**A comparison of volume per atom, density of states near the Fermi level and formation energy among crystals of space group Cmmm**

The table below lists the volume per atom, density of states near the Fermi level and formation energy of 8 crystals of space group Cmmm, all calculated with PBE in SIESTA.

```
crystal   volume per atom (Å³)  DOS within 0.2 eV of the Fermi level (states/eV per atom)  formation energy (eV/atom)
VFeO4                    9.479                                                      0.735                      −1.875
VSeO                    14.699                                                      0.559                      −1.467
YAg2Te2F                26.608                                                      0.208                      −1.156
TiTa3C4                 10.991                                                      0.307                      −0.792
TiGeSe4                 24.547                                                      0.509                      −0.479
ZrCoH2                   8.802                                                      0.525                      −0.343
Mg4Ni3Ag                15.338                                                      0.556                      −0.139
CuIr                    13.670                                                      1.032                       0.174
```

Neither a rising nor a falling tendency of the density of states near the Fermi level with the formation energy can be made out in these data. Among all entries, the highest formation energy is found for CuIr and the lowest formation energy for VFeO4, with values of 0.174 eV/atom and −1.875 eV/atom respectively.